The numbers below are calculated, not measured. They give degree of spin polarisation near the Fermi level and net spin moment per atom for 16 crystals of space group I4mm, from PBEsol runs in VASP.

| crystal | degree of spin polarisation (%) | net moment per atom (μB) |
|---|---|---|
| Ti3W4 | 0 | 0.024 |
| Al4CoNiPd2 | 9 | 0.064 |
| ScInNiO4 | 46 | 0.069 |
| BaMgIrO4 | 41 | 0.123 |
| LaMgTiO4 | 83 | 0.138 |
| InFeMo | 16 | 0.351 |
| HfCrAlN3 | 40 | 0.401 |
| HfCrRuN3 | 59 | 0.402 |
| ZrHfCrN3 | 6 | 0.415 |
| KFe2BiAs | 18 | 0.711 |
| CoNi2Pd2 | 72 | 0.734 |
| SmNiPtSi2 | 80 | 1.124 |
| Fe2NiPt2 | 33 | 1.345 |
| GdAl3Cu | 16 | 1.405 |
| Mn2Fe2Ni | 19 | 1.535 |
| Fe4Ni3 | 24 | 1.623 |

The degree of spin polarisation near the Fermi level ranges from 0 % for Ti3W4 to 83 % for LaMgTiO4. I see no clear link between degree of spin polarisation near the Fermi level and net spin moment per atom in this table. Group the crystals by whether they contain oxygen. The 3 that do have a mean degree of spin polarisation near the Fermi level of 57 %. The others come to 30 %.

Calculations like these cannot show that every crystal here can be made. Some of them are only known on paper.